Here we look at 11 crystals that contain vanadium. For each one, PBEsol calculations in the unnamed plane-wave code gave the minimum optical phonon frequency, density of states near the Fermi level and formation energy shown in the table.

```
crystal          min. optical phonon at Γ (cm⁻¹)  DOS within 0.2 eV of the Fermi level (states/eV per atom)  formation energy (eV/atom)
V6SnPb (Pm-3)                              78.38                                                       1.60                      0.0401
V7Co (I4/mmm)                             162.84                                                       0.88                     -0.1037
V2Co (I4/mcm)                             163.37                                                       1.11                     -0.1131
V3Sn (Pm-3n)                               92.13                                                       1.47                     -0.1133
VAl2Mo5 (P-4m2)                           161.03                                                       0.34                     -0.2549
VWC (Pmn2_1)                              138.13                                                       0.51                     -0.3841
NbV3C4 (Pm-3m)                            214.51                                                       0.54                     -0.4901
TaNbVN3 (Amm2)                            166.97                                                       0.15                     -1.2913
VPb2O4 (I4/mmm)                           -44.76                                                       0.32                     -1.6540
VCdO3 (P4mm)                               97.19                                                       0.49                     -1.7460
Sr2VO4 (I4/mmm)                           123.73                                                       0.32                     -2.8665
```

V6SnPb has the highest formation energy, 0.0401 eV/atom, and Sr2VO4 the lowest, -2.8665 eV/atom. Crystals with a higher formation energy mostly have a higher density of states near the Fermi level as well. Not every pair follows this. For V7Co and V3Sn the formation energy is -0.1037 eV/atom and -0.1133 eV/atom, and the density of states near the Fermi level is 0.88 states/eV per atom and 1.47 states/eV per atom, so V7Co has the higher formation energy but the lower density of states near the Fermi level. The 3 crystals that contain oxygen have a mean formation energy of -2.0888 eV/atom, the others one of -0.3388 eV/atom. When a phonon frequency in the table is negative, it is really imaginary. The structure is then not stable in the form given.